Calculations with PBEsol in VASP 6.6.1 supply the density and volume per atom of 9 crystals of space group P-6 that contain nitrogen, and the table collects the results. The mean atomic mass given in the table is not a result of the calculations but follows directly from the chemical formula.

```
crystal     density (g/cm³)  volume per atom (Å³)  mean atomic mass (u)
TaWN2                 14.75                11.055                 98.20
HfMoN2                11.03                11.383                 75.61
TaCrN2                10.85                 9.984                 65.24
HfVN2                  9.98                10.712                 64.36
TiTaNbN3               9.27                10.861                 60.62
TaNb4VN6               8.75                10.874                 57.30
TiMoN2                 6.92                10.315                 42.96
Ti3Cr2MoN6             6.13                 9.645                 35.63
TiCrN2                 5.76                 9.224                 31.97
```

Of all the crystals in the table, HfMoN2 has the largest volume per atom, at 11.383 Å³, whereas TiCrN2 has the smallest volume per atom, at 9.224 Å³. On the whole, the volume per atom and the mean atomic mass rise together: where the volume per atom is larger, the mean atomic mass is mostly higher too, with some exceptions. Compare TaNb4VN6 with TaCrN2: TaNb4VN6 has the larger volume per atom, 10.874 Å³ against 9.984 Å³, while its mean atomic mass of 57.30 u is lower than the 65.24 u of TaCrN2. A mean volume per atom of 9.618 Å³ is found for the 3 crystals that contain chromium, against 10.867 Å³ for all the rest.